The table below lists the maximum gap near the Fermi level and defect formation energy of 7 bismuth vacancies. I calculated all values with PBE in Quantum ESPRESSO 7.5.

| crystal | crystal structure | defect | max. gap near the Fermi level (eV) | defect formation energy (eV) |
|---|---|---|---|---|
| LuBi2ClO4 | P4/mmm | Bi vacancy, cell of 31 atoms | 1.9 | 6.6 |
| TiWBi2O8 | C2 | Bi vacancy (site 1 of 2), cell of 23 atoms | 2.0 | 6.5 |
| Sc2AlBiO6 | R3 | Bi vacancy, cell of 39 atoms | 2.8 | 3.5 |
| TlBiS2 | R-3m | Bi vacancy, +1.5% biaxial strain in the (0001) plane, cell of 27 atoms | 0.9 | 3.4 |
| BiSbTe2Se | – | Bi vacancy, sheet, cell of 34 atoms | 0.6 | 2.7 |
| ScFe2BiO6 | R3 | Bi vacancy, cell of 39 atoms | 0.3 | 2.7 |
| CuBiSeO | P4/nmm | Bi vacancy, cell of 31 atoms | 0.4 | 1.0 |

On the whole, the defect formation energy is higher where the maximum gap near the Fermi level is larger, though not in every case. The Bi vacancy in Sc2AlBiO6 and the Bi vacancy in LuBi2ClO4 go against this: with 2.8 eV against 1.9 eV, the Bi vacancy in Sc2AlBiO6 has the larger maximum gap near the Fermi level, while its defect formation energy (3.5 eV) is lower than that of the Bi vacancy in LuBi2ClO4 (6.6 eV).